Calculated Fermi velocity and volume per atom of crystals that contain aluminium

We calculated the Fermi velocity and volume per atom of 13 crystals that contain aluminium with LAK. The calculations used VASP. The table gives the results.

```
crystal  structure  mean Fermi velocity (×10⁵ m/s)  volume per atom (Å³)
Cr2Al       I4/mmm                            3.14                12.700
TiAl       WC type                            3.25                16.941
AlNi2       I4/mmm                            3.85                11.694
HfAl       WC type                            4.15                20.027
AlNiCu2       R-3m                            4.21                12.552
TaAlRu2     P4/mmm                            4.83                15.052
AlNi          R-3m                            6.08                12.552
AlSnTe2     P4/mmm                            6.54                30.578
Al2CuIr     P4/mmm                            6.99                13.411
AlCu          R-3m                            8.78                13.728
AlPd     CsCl type                           10.84                14.774
Al3Cu         C2/m                           11.49                14.871
BeAl       WC type                           12.58                12.609
```

For volume per atom, AlSnTe2 stands at the top with 30.578 Å³. AlNi2 stands at the bottom with 11.694 Å³. In this table, volume per atom and Fermi velocity show no clear relation. The volume per atom of TaAlRu2 (15.052 Å³) is close to that of Al3Cu (14.871 Å³). The Fermi velocity, however, is 4.83 ×10⁵ m/s for TaAlRu2 and 11.49 ×10⁵ m/s for Al3Cu.